For 8 crystals of space group P1 that contain germanium, the band gaps were calculated with PBEsol in VASP and are given in the table. The mean atomic mass follows from the chemical formula alone.

| crystal | band gap (eV) | mean atomic mass (u) |
|---|---|---|
| Ge16N | 0.00 | 69 |
| NaGeH5 | 2.99 | 14 |
| Ge | 0.00 | 73 |
| Nb2GeSb4 | 0.00 | 106 |
| Si3Ge | 0.21 | 39 |
| InGeCl5 | 2.36 | 52 |
| Si3Ge5 | 0.12 | 56 |
| SiGe3 | 3.71 | 61 |

The mean atomic mass tends to fall as the band gap rises across the table. An exception appears when SiGe3 is compared with Si3Ge. With a band gap of 3.71 eV against 0.21 eV, SiGe3 has the larger band gap, while its mean atomic mass (61 u) is higher than that of Si3Ge (39 u).

Measured band gaps are usually larger than those calculated with PBEsol.